### Ionisation energy and band gap for films that contain phosphorus

The table gives ionisation energy and band gap for 13 films that contain phosphorus, calculated with PBEsol in GPAW 26.7.0.

```
crystal,crystal structure,film,ionisation energy (eV),band gap (eV)
Li4PH(001),I4_1/a,9.0 Å,3.40,1.413
Sr3P4(010),Fdd2,4.3 Å,3.29,1.373
AlGa2P3(11-20),P3m1,7.7 Å,5.47,1.230
AlIn3As2P2(010),Cm,8.3 Å,5.20,1.170
Al2AsP(110),–,"8 Å, P at the surface",5.46,1.147
Si2P2S(010),Cmc2_1,9.4 Å,5.51,1.143
AlGa5P6(010),Cm,11.5 Å,5.38,1.048
Bi4PClO4(010),C2/m,3.8 Å,4.36,0.962
Mg3P2(11-20),P-3m1,12.4 Å,4.32,0.926
In5As3P2(110),–,"11 Å, P at the surface",5.03,0.654
Al6Sb3AsP2(010),Cm,12.4 Å,4.94,0.561
In3SbP2(100),I-4m2,10.8 Å,4.69,0.555
In4SbAsP2(010),Cm,6.4 Å,4.97,0.354
```

In this set, the band gap does not follow the ionisation energy in any clear way. Taking the 5 crystals that contain aluminium, the ionisation energy averages 5.29 eV, against 4.45 eV for the remainder.